**Point defects in crystals that contain nitrogen compared by gap between filled and empty levels and maximum atomic spin moment**

The table lists the gap between filled and empty levels and maximum atomic spin moment of 12 point defects in crystals that contain nitrogen, calculated with r2SCAN+rVV10 in VASP. All crystal structures had first been relaxed with PBE.

| crystal | crystal structure | defect | gap between filled and empty levels (eV) | max. spin moment of an atom (μB) |
|---|---|---|---|---|
| Ge3N4 | P31c | N interstitial, cell of 29 atoms | 1.165 | 0.36 |
| MgSiN2 | Pna2_1 | N vacancy (site 1 of 2), cell of 31 atoms | 0.996 | 0.15 |
| Si5GeN8 | Pm | Bi-doped, cell of 42 atoms | 0.545 | 0.20 |
| Sr2NCl | R-3m | In-doped, cell of 28 atoms | 0.493 | 0.22 |
| YAl2InN4 | P-42m | Y vacancy, cell of 31 atoms | 0.430 | 0.48 |
| AlN | wurtzite | Pb-doped, −1.5% biaxial strain in the (0001) plane, cell of 36 atoms | 0.412 | 0.22 |
| TaNO | P2_1/c | Mo-doped, cell of 24 atoms | 0.254 | 0.78 |
| ScAl2Ga3N6 | Cm | Ga vacancy (site 3 of 3), cell of 35 atoms | 0.132 | 0.52 |
| Si3N4 | P31c | S-doped, cell of 28 atoms | 0.000 | 0.07 |
| MgSnN2 | P3m1 | Mg vacancy, −2% biaxial strain in the (0001) plane, cell of 35 atoms | 0.000 | 0.43 |
| CdSiN2 | R3m | Cu-doped, cell of 28 atoms | 0.000 | 0.40 |
| ZnGeN2 | P3m1 | C-doped, cell of 36 atoms | 0.000 | 0.21 |

Here the maximum atomic spin moment does not follow the gap between filled and empty levels in any clear pattern.